Mean nearest-neighbour distance and formation energy of crystals that contain silicon

For 9 crystals that contain silicon, the mean nearest-neighbour distance and formation energy were calculated with PBEsol. The calculations were run in GPAW, and the results are collected in the table below. Unlike the other columns, the mean atomic mass comes from the formula alone.

```
crystal      structure  mean nearest-neighbour distance (Å)  formation energy (eV/atom)  mean atomic mass (u)
Cs2SiSe4          C2/m                                2.656                     −0.8777                  87.1
Ti3Nb3SiGe2      P-62m                                2.580                     −0.6597                  66.2
Ni2Si             Pnma                                2.306                     −0.6130                  48.5
HfTi5Si6          Pmmm                                2.623                     −0.5858                  48.9
Nb3W2Si3      P6_3/mcm                                2.572                     −0.4938                  91.3
Zn2SiGeAs4        Ama2                                2.380                     −0.1114                  66.4
Si5Ge3            Cmm2                                2.379                      0.0148                  44.8
Ru6SiGe           R-3m                                2.469                      0.0647                  88.4
Si3Ge2PbC2          Cm                                2.099                      0.3382                  57.6
```

Crystals with a larger mean nearest-neighbour distance tend to have a lower formation energy. The tendency does not hold for Ru6SiGe and Ni2Si. Of the two, Ru6SiGe has the larger mean nearest-neighbour distance, at 2.469 Å compared with 2.306 Å. Its formation energy, however, is higher: 0.0647 eV/atom compared with −0.6130 eV/atom. The mean nearest-neighbour distance ranges from 2.099 Å for Si3Ge2PbC2 to 2.656 Å for Cs2SiSe4.